Data for films with (100) faces that contain silicon: work function and density of states near the Fermi level

The table below lists the work function and density of states near the Fermi level of 13 films with (100) faces that contain silicon, as calculated with PBEsol in VASP 6.6.1.

```
crystal             crystal structure                     film  work function (eV)  DOS within 0.2 eV of the Fermi level (states/eV per atom)
TiWSi2Ge2(100)                     C2                    4.2 Å                4.70                                                      0.604
ZrTiSi2(100)                        –  10 Å, Zr at the surface                3.64                                                      0.580
HfSi2(100)                       Fddd                    6.3 Å                3.90                                                      0.560
Hf2Ti2Si6GeSn(100)                  –   9 Å, Sn at the surface                4.11                                                      0.552
VReSi4(100)                      C2/m                   11.5 Å                4.50                                                      0.536
WSiGe(100)                       C2/m                   16.0 Å                4.58                                                      0.517
ZrTiSi2Ge2(100)                    C2                   10.9 Å                4.08                                                      0.495
HfSi(100)                           –  10 Å, Hf at the surface                2.84                                                      0.491
YCuAgSi2(100)                       –   8 Å, Ag at the surface                4.42                                                      0.472
LaCu2Si2(100)                  I4/mmm                    4.1 Å                3.80                                                      0.428
Zr5Ga9Si6(100)                      –  10 Å, Si at the surface                4.26                                                      0.323
Cu3Si(100)                          –   7 Å, Cu at the surface                4.68                                                      0.261
Si3C(100)                      Pmn2_1                    8.4 Å                4.88                                                      0.174
```

TiWSi2Ge2(100) is found to have the highest density of states near the Fermi level in the table (0.604 states/eV per atom), while Si3C(100) has the lowest (0.174 states/eV per atom). No consistent connection is found between the work function and the density of states near the Fermi level of the crystals listed. Although the work function of TiWSi2Ge2(100) (4.70 eV) is close to that of Cu3Si(100) (4.68 eV), their density of states near the Fermi level differs clearly: 0.604 states/eV per atom against 0.261 states/eV per atom. Taken together, the 4 crystals that contain titanium give a mean density of states near the Fermi level of 0.558 states/eV per atom, the remaining ones a mean of 0.418 states/eV per atom.